Table of calculated maximum shift of a host atom and outward shift of the neighbours: copper vacancies

The table lists the maximum shift of a host atom and outward shift of the neighbours of 11 copper vacancies, calculated with PET-OMat-S in UPET.

| crystal | crystal structure | defect | max. shift of a host atom (Å) | mean outward shift of neighbours (Å) |
|---|---|---|---|---|
| Ga3InCu4O8 | P2/m | Cu vacancy (site 1 of 2), cell of 31 atoms | 0.074 | 0.06 |
| SrCu2Sb2 | P4/nmm | Cu vacancy (4-fold site), cell of 29 atoms | 0.067 | −0.01 |
| NiCu | R-3m | Cu vacancy, cell of 31 atoms | 0.048 | −0.03 |
| Cu | hcp | Cu vacancy, cell of 35 atoms | 0.028 | −0.03 |
| Cu5Pt | Cmmm | Cu vacancy (site 2 of 3), cell of 35 atoms | 0.046 | −0.02 |
| Cu7AgO4 | C2/m | Cu vacancy (site 4 of 4), cell of 35 atoms | 0.137 | −0.09 |
| Al4Cu9 | P-43m | Cu vacancy (site 4 of 6), cell of 51 atoms | 0.284 | −0.08 |
| CoCu | WC type | Cu vacancy, cell of 35 atoms | 0.043 | −0.03 |
| ScGaCu2O4 | P-3m1 | Cu vacancy, cell of 31 atoms | 0.090 | 0.08 |
| CrCuS2 | R3m | Cu vacancy, cell of 27 atoms | 0.097 | 0.01 |
| Al2Cu | I4/mcm | Cu vacancy, cell of 23 atoms | 0.068 | −0.06 |

The Cu vacancy in Al4Cu9 has the largest maximum shift of a host atom in the table, at 0.284 Å, and the Cu vacancy in Cu the smallest, at 0.028 Å. Sorting by outward shift of the neighbours leaves the maximum shift of a host atom without a recognizable pattern.